## Computed formation energy, minimum optical phonon frequency and shear modulus for crystals of four elements

For 17 crystals of four elements, the formation energy, minimum optical phonon frequency and shear modulus were calculated with PET-MAD-S 1.6 using UPET 0.3.1. The results are tabulated below.

<table>
<tr><th>crystal</th><th>structure</th><th>formation energy (eV/atom)</th><th>min. optical phonon at Γ (cm⁻¹)</th><th>shear modulus (GPa)</th></tr>
<tr><td>Cs2AuPCl6</td><td>P4/mmm</td><td>-1.2230</td><td>-203</td><td>15</td></tr>
<tr><td>ZrTiV2Si4</td><td>Pmmm</td><td>-0.3482</td><td>-96</td><td>34</td></tr>
<tr><td>CsCdIF2</td><td>Pmmm</td><td>-2.1654</td><td>25</td><td>14</td></tr>
<tr><td>GaIn4As2P3</td><td>R3m</td><td>-0.3641</td><td>34</td><td>30</td></tr>
<tr><td>LiCuIBr</td><td>P3m1</td><td>-1.0477</td><td>36</td><td>7</td></tr>
<tr><td>LiAgGeS3</td><td>P2_1</td><td>-0.6887</td><td>38</td><td>15</td></tr>
<tr><td>In5SbAs2P2</td><td>Imm2</td><td>-0.3273</td><td>40</td><td>26</td></tr>
<tr><td>Al2Ga5InAs8</td><td>Cm</td><td>-0.4568</td><td>46</td><td>38</td></tr>
<tr><td>Al2InAs2P</td><td>I-4m2</td><td>-0.5477</td><td>71</td><td>37</td></tr>
<tr><td>AlB4As2P3</td><td>R3m</td><td>-0.2324</td><td>89</td><td>101</td></tr>
<tr><td>Ti2VSiC2</td><td>P6_3mc</td><td>-0.8582</td><td>96</td><td>125</td></tr>
<tr><td>ZrHfSiGe</td><td>Pm</td><td>-0.8388</td><td>99</td><td>77</td></tr>
<tr><td>GaBSbAs</td><td>Pmm2</td><td>0.0762</td><td>103</td><td>54</td></tr>
<tr><td>Ti4TaW3C4</td><td>Cm</td><td>-0.5707</td><td>130</td><td>99</td></tr>
<tr><td>VW2Si4Ge2</td><td>Fmmm</td><td>-0.1996</td><td>133</td><td>156</td></tr>
<tr><td>ScAlGaN3</td><td>I4mm</td><td>-1.2329</td><td>146</td><td>161</td></tr>
<tr><td>HfTi2TaN4</td><td>Pmm2</td><td>-1.7583</td><td>149</td><td>193</td></tr>
</table>

Of all entries, HfTi2TaN4 gave the highest shear modulus (193 GPa) and LiCuIBr the lowest (7 GPa). The minimum optical phonon frequency mostly rose with the shear modulus across the table. An exception appeared between ZrTiV2Si4 and LiAgGeS3. The shear modulus was 34 GPa for ZrTiV2Si4 and 15 GPa for LiAgGeS3, but the minimum optical phonon frequency was -96 cm⁻¹ and 38 cm⁻¹, so the minimum optical phonon frequency of ZrTiV2Si4 was lower. The comparison of AlB4As2P3 with GaBSbAs also went against the tendency: with the higher shear modulus of the two (101 GPa against 54 GPa), AlB4As2P3 still had the lower minimum optical phonon frequency (89 cm⁻¹ against 103 cm⁻¹). For the 4 entries that contain titanium, the mean shear modulus came to 113 GPa. For the others it came to 56 GPa. Imaginary phonon frequencies were reported with a minus sign in the table. Their presence meant the structure could not be stable in this form.